**Volume per atom, longitudinal speed of sound and minimum optical phonon frequency computed for crystals of space group Amm2 that contain phosphorus**

We calculated the volume per atom, longitudinal speed of sound and minimum optical phonon frequency of 7 crystals of space group Amm2 that contain phosphorus with SevenNet-l3i5, using SevenNet, and the results are collected in the following table. The values of the mean atomic mass derive from the formula of each crystal, not from the calculations.

```
crystal    mean atomic mass (u)  volume per atom (Å³)  longitudinal speed of sound (km/s)  min. optical phonon at Γ (cm⁻¹)
In3AuAs3P                   100                27.630                                3.56                            25.60
In4SbP3                      84                28.933                                4.04                            42.61
Ga4SbP3                      62                22.762                                4.85                            63.12
Al4As3P                      45                22.721                                5.89                            74.67
B4BiP3                       43                13.665                                7.10                           121.68
Al4AsP3                      34                21.387                                7.06                            86.45
B4AsP3                       26                12.322                                7.83                           136.28
```

The minimum optical phonon frequency ranges from 25.60 cm⁻¹ for In3AuAs3P to 136.28 cm⁻¹ for B4AsP3. The ranking by minimum optical phonon frequency coincides with the ranking by longitudinal speed of sound for every crystal in the table.